# Table of density, volume per atom and c-axis Drude plasma energy for crystals of space group P3m1

Below are density, volume per atom and c-axis Drude plasma energy of 17 crystals of space group P3m1. We calculated them with VASP 6.6.1 at the PBE+D3(BJ) level.

| crystal | density (g/cm³) | volume per atom (Å³) | c-axis Drude plasma energy (eV) |
|---|---|---|---|
| PtTeS | 9.77 | 20.1 | 2.7 |
| Pd2Te2SeS | 7.78 | 20.6 | 4.5 |
| PdTeS | 7.45 | 19.8 | 4.4 |
| ReMoTe2S2 | 8.32 | 20.0 | 0.6 |
| TaMoSe3S | 7.60 | 19.9 | 0.7 |
| HfMoTeS3 | 6.77 | 20.4 | 0.2 |
| PdTeSe | 8.09 | 21.4 | 4.9 |
| TiPtSe3S | 7.03 | 20.2 | 1.2 |
| NbWSe2S2 | 7.18 | 19.2 | 0.9 |
| Hf2TeSeS2 | 7.26 | 23.9 | 0.6 |
| NbWSeS3 | 6.73 | 18.6 | 1.2 |
| Sn2TeSeS2 | 5.60 | 25.1 | 1.3 |
| TaWSeS3 | 7.98 | 18.7 | 1.2 |
| ZrMoTeS3 | 5.57 | 20.4 | 0.3 |
| TaWSe2S2 | 8.41 | 19.3 | 0.9 |
| TaMoTe2Se2 | 8.38 | 22.8 | 0.3 |
| ZrTeSe | 6.23 | 26.5 | 0.9 |

In these crystals, density and c-axis Drude plasma energy do not appear to be related in any clear way. PdTeSe has the highest c-axis Drude plasma energy here (4.9 eV). HfMoTeS3 has the lowest (0.2 eV). Among the entries, 3 contain palladium. Their c-axis Drude plasma energy averages 4.6 eV, while the other crystals average 0.9 eV.

Whether each of these crystals can be made is an open question here. These calculations do not answer it. Some have never been made.